Maximum atomic spin moment and maximum gap near the Fermi level of lithium vacancies

Here the maximum atomic spin moment and maximum gap near the Fermi level of 17 lithium vacancies are shown. Each value was calculated in Quantum ESPRESSO 7.5, with PBE as the method.

| crystal | crystal structure | defect | max. spin moment of an atom (μB) | max. gap near the Fermi level (eV) |
|---|---|---|---|---|
| Li2IrReO6 | R-3 | Li vacancy, cell of 39 atoms | 0.18 | 0.2 |
| Li3SbTe4 | P-43m | Li vacancy, cell of 31 atoms | 0.08 | 0.6 |
| LiNbMnO4 | P4_322 | Li vacancy, cell of 27 atoms | 3.85 | 1.0 |
| Li3Zn2SbO6 | C2/m | Li vacancy (site 1 of 2), cell of 35 atoms | 0.11 | 2.5 |
| LiH2N | I-4 | Li vacancy (14-fold site), cell of 31 atoms | 0.08 | 2.9 |
| Li2HfWO6 | R3 | Li vacancy (3-fold site), cell of 39 atoms | 0.13 | 2.9 |
| RbLi6BiO6 | R-3m | Li vacancy, cell of 27 atoms | 0.11 | 2.9 |
| NaLiNb2O6 | R3 | Li vacancy, cell of 39 atoms | 0.07 | 3.0 |
| NaLiTa2O6 | R3 | Li vacancy, cell of 39 atoms | 0.07 | 3.2 |
| LiC | Immm | Li vacancy, cell of 31 atoms | 0.04 | 3.3 |
| Li16Nb2N8O | R-3 | Li vacancy (next to 5 Li, 3 N and 1 O), cell of 26 atoms | 0.14 | 3.4 |
| Li2TaNbO6 | Amm2 | Li vacancy, cell of 29 atoms | 0.17 | 3.4 |
| LiTaO3 | Cmcm | Li vacancy, cell of 29 atoms | 0.15 | 3.7 |
| NaLiBrCl | R3m | Li vacancy, cell of 27 atoms | 0.14 | 4.6 |
| Li6BrClO2 | P4/mmm | Li vacancy (2-fold site), cell of 29 atoms | 0.25 | 4.6 |
| Li3PO4 | Pmn2_1 | Li vacancy (site 1 of 2), cell of 31 atoms | 0.10 | 5.9 |
| LiF | rock salt | Li vacancy, cell of 31 atoms | 0.08 | 8.9 |

The maximum gap near the Fermi level does not follow the maximum atomic spin moment in any clear way for the crystals listed here.